The density and mean nearest-neighbour distance in the following table were computed in UPET 0.3.1 with PET-OMAD-S+D3(BJ), for 8 crystals of space group P3m1 that contain sulfur. Unlike the other columns, the mean atomic mass was not calculated but taken from the formula.

```
crystal     density (g/cm³)  mean atomic mass (u)  mean nearest-neighbour distance (Å)
W2SeS3                8.796                  90.5                                2.410
W2Mo2Se5S3            8.152                  87.6                                2.446
WMoTeS3               7.783                  83.9                                2.442
WMo3Se4S4             7.256                  76.3                                2.433
WMo3Se2S6             6.735                  68.5                                2.403
LaAgSO                5.875                  73.7                                2.393
ZnBeHgS3              5.511                  61.9                                2.211
Zn2SeS                4.984                  60.4                                2.328
```

Looking down the columns, the crystals with the larger mean nearest-neighbour distance usually also have the higher density. This does not hold for WMoTeS3 and W2SeS3. Although WMoTeS3 has a larger mean nearest-neighbour distance, 2.442 Å against 2.410 Å, its density of 7.783 g/cm³ is lower than the 8.796 g/cm³ of W2SeS3. Although W2SeS3 and WMo3Se2S6 are close in mean nearest-neighbour distance (2.410 Å against 2.403 Å), their densities are well apart, at 8.796 g/cm³ and 6.735 g/cm³.